Below are 7 crystals that contain vanadium with their Debye temperature and shear modulus, all computed at the PET-OMAD-S level using UPET 0.3.1.

```
crystal               elastic Debye temperature (K)  shear modulus (GPa)
VRuSi (half-Heusler)                          331.9                   39
YNb5VSn6 (Cmm2)                               358.6                   73
V2Mo (cubic Laves)                            406.5                   67
VRh12Sb3 (Im-3m)                              407.0                  105
V2Al (I4/mmm)                                 477.5                   61
TiVSi2Ge2 (F222)                              580.6                  108
NbVC2 (P4/mmm)                                726.2                  156
```

Broadly, a higher Debye temperature goes with a higher shear modulus in this set. V2Al runs against this trend: its Debye temperature is higher than that of YNb5VSn6 (477.5 K against 358.6 K), yet its shear modulus, at 61 GPa, is lower than the 73 GPa of YNb5VSn6. Of all entries, NbVC2 has the highest Debye temperature, at 726.2 K, and VRuSi the lowest, at 331.9 K.